Crystals of space group P4/mmm: calculated mean nearest-neighbour distance, basal-plane product of resistivity and mean free path and basal-plane Drude plasma energy

This table collects PBEsol results for the mean nearest-neighbour distance, basal-plane product of resistivity and mean free path and basal-plane Drude plasma energy of 13 crystals of space group P4/mmm. I performed the calculations with the unnamed plane-wave code. Note on the mass column: these values follow from the formulas and were not computed.

| crystal | mean nearest-neighbour distance (Å) | basal-plane product of resistivity and mean free path (×10⁻¹⁶ Ω m²) | mean atomic mass (u) | basal-plane Drude plasma energy (eV) |
|---|---|---|---|---|
| TaMo | 2.76 | 6.776 | 138 | 7.36 |
| NiAgIr2 | 2.65 | 5.061 | 138 | 7.18 |
| NbPtMo2 | 2.75 | 5.701 | 120 | 7.33 |
| Al2CuPt3 | 2.61 | 8.061 | 117 | 7.51 |
| La2CdCu | 3.16 | 11.420 | 113 | 4.25 |
| TaWGe4 | 2.71 | 15.240 | 109 | 4.57 |
| NbRuMo2 | 2.71 | 7.307 | 96 | 5.67 |
| NbWGe4 | 2.71 | 15.128 | 95 | 4.41 |
| VWGe4 | 2.64 | 13.892 | 88 | 4.01 |
| Al3AuRu2 | 2.57 | 12.520 | 80 | 5.61 |
| HfTiSi2 | 2.59 | 37.097 | 71 | 2.28 |
| Al3NiRh2 | 2.53 | 13.125 | 58 | 5.12 |
| CoNiSi4 | 2.30 | 14.000 | 38 | 5.77 |

I find the highest basal-plane Drude plasma energy for Al2CuPt3 and the lowest for HfTiSi2, at 7.51 eV and 2.28 eV respectively. In general, the basal-plane product of resistivity and mean free path is smaller where the basal-plane Drude plasma energy is higher, although the trend is not strict. Compare CoNiSi4 and La2CdCu. The basal-plane Drude plasma energy of CoNiSi4 is higher (5.77 eV against 4.25 eV), but its basal-plane product of resistivity and mean free path is larger (14.000 ×10⁻¹⁶ Ω m² against 11.420 ×10⁻¹⁶ Ω m²), contrary to the tendency. I find another exception in Al2CuPt3 and NiAgIr2. With 7.51 eV against 7.18 eV, Al2CuPt3 has the higher basal-plane Drude plasma energy, but its basal-plane product of resistivity and mean free path is larger than that of NiAgIr2, at 8.061 ×10⁻¹⁶ Ω m² compared with 5.061 ×10⁻¹⁶ Ω m². Along the series VWGe4 4.01 eV, NbWGe4 4.41 eV, TaWGe4 4.57 eV, the basal-plane Drude plasma energy rises at every step.